**Computed mean nearest-neighbour distance, surface energy and ionisation energy for films that contain aluminium**

This report covers 7 films that contain aluminium. Their mean nearest-neighbour distance, surface energy and ionisation energy were obtained from PBE calculations carried out in VASP and are given in the following table.

| crystal | crystal structure | film | mean nearest-neighbour distance (Å) | surface energy (J/m²) | ionisation energy (eV) |
|---|---|---|---|---|---|
| Al4SiO8(001) | C2/m | 22.3 Å | 1.779 | 1.66 | 6.50 |
| Al2Ga3As5(11-20) | R3m | 4.1 Å | 2.423 | 0.49 | 5.38 |
| AlGaInN3(11-20) | P3m1 | 9.9 Å | 1.929 | 1.37 | 5.30 |
| AlGa2As3(010) | Imm2 | 6.1 Å | 2.474 | 0.60 | 5.22 |
| AlGa2As2P(010) | Imm2 | 8.0 Å | 2.414 | 0.65 | 5.15 |
| AlBN2(11-20) | R3m | 4.3 Å | 1.578 | 1.57 | 4.79 |
| AlGa2Sb2As(100) | Imm2 | 8.6 Å | 2.580 | 0.50 | 4.67 |

The largest mean nearest-neighbour distance in the table belongs to AlGa2Sb2As(100) (2.580 Å), the smallest to AlBN2(11-20) (1.578 Å). Crystals with a higher surface energy tend to have a smaller mean nearest-neighbour distance, although the relation is not strict. Al4SiO8(001) and AlBN2(11-20) form an exception: the higher surface energy belongs to Al4SiO8(001) (1.66 J/m², compared with 1.57 J/m²), whereas its mean nearest-neighbour distance (1.779 Å) is larger than that of AlBN2(11-20) (1.578 Å).